## Lattice thermal conductivity at 300 K and Poisson's ratio of crystals of space group P3m1 that contain selenium

The table lists the lattice thermal conductivity at 300 K and Poisson's ratio of 12 crystals of space group P3m1 that contain selenium. All values were calculated with PBEsol in the unnamed plane-wave code.

| crystal | lattice thermal conductivity at 300 K (W/(m K)) | Poisson's ratio |
|---|---|---|
| Zn3CdTe2Se2 | 4.2 | 0.3252 |
| MgZn3Se4 | 11.3 | 0.3275 |
| Hg6Te3Se2S | 0.5 | 0.3695 |
| Cd4Te2SeS | 3.2 | 0.3616 |
| Cd5HgTe4Se2 | 1.8 | 0.3595 |
| Zn6Te3Se2S | 7.3 | 0.3051 |
| Zn3CdSeS3 | 10.5 | 0.3264 |
| InCuSe2 | 4.8 | 0.3586 |
| ZnCd5Te4Se2 | 3.6 | 0.3494 |
| ZnCd3Te2Se2 | 4.7 | 0.3471 |
| MgCd5Te4Se2 | 3.3 | 0.3595 |
| Cd3HgTe2Se2 | 1.6 | 0.3630 |

Crystals with a higher lattice thermal conductivity at 300 K tend to have a lower Poisson's ratio. MgZn3Se4 and Zn3CdTe2Se2 run the other way. The lattice thermal conductivity at 300 K of MgZn3Se4, at 11.3 W/(m K), is higher than the 4.2 W/(m K) of Zn3CdTe2Se2, yet the Poisson's ratio of MgZn3Se4 is higher, at 0.3275 against 0.3252. Crystals that contain zinc (6 of them) average 0.3301 in Poisson's ratio, against 0.3619 for the remainder.

A calculation like this says nothing about whether each crystal can be made. A few of them are known only on paper.